Calculated values of work function, maximum atomic spin moment and surface energy across films that contain nickel

The data set covers 9 films that contain nickel. For each of them the work function, maximum atomic spin moment and surface energy were calculated in CP2K with PBE, and the results are listed in the table.

\begin{tabular}{lrrrrr}
\hline
crystal & crystal structure & film & work function (eV) & max. spin moment of an atom (μB) & surface energy (J/m²) \\
\hline
Ni2AuIr(110) & Pmmm & 8.7 Å & 5.250 & 0.57 & 1.596 \\
NiCu(110) & CsCl type & 4.0 Å & 5.002 & 0.49 & 1.660 \\
CoNiSi2(110) & Pmm2 & 4.4 Å & 4.907 & 0.00 & 1.319 \\
Al3CoNi2(010) & Cmmm & 12.3 Å & 4.749 & 0.00 & 1.634 \\
Al2CoNi(110) & P4/mmm & 6.1 Å & 4.702 & 0.53 & 1.851 \\
Fe2Ni(001) & I4/mmm & 5.5 Å & 4.509 & 2.86 & 2.460 \\
MnNi3(111) & Cu3Au type & 4.1 Å & 4.458 & 4.05 & 1.989 \\
MnFeNi2(110) & Pmmm & 4.2 Å & 4.402 & 4.05 & 1.784 \\
MnGaNi2(100) & I4/mmm & 7.6 Å & 4.164 & 4.34 & 1.779 \\
\hline
\end{tabular}

Across the table, crystals with a larger work function tend to have a smaller maximum atomic spin moment, although the trend is not strict. An example that runs the other way is Ni2AuIr(110), whose work function of 5.250 eV is larger than the 4.749 eV of Al3CoNi2(010), while its maximum atomic spin moment, 0.57 μB, is larger than the 0.00 μB found for Al3CoNi2(010).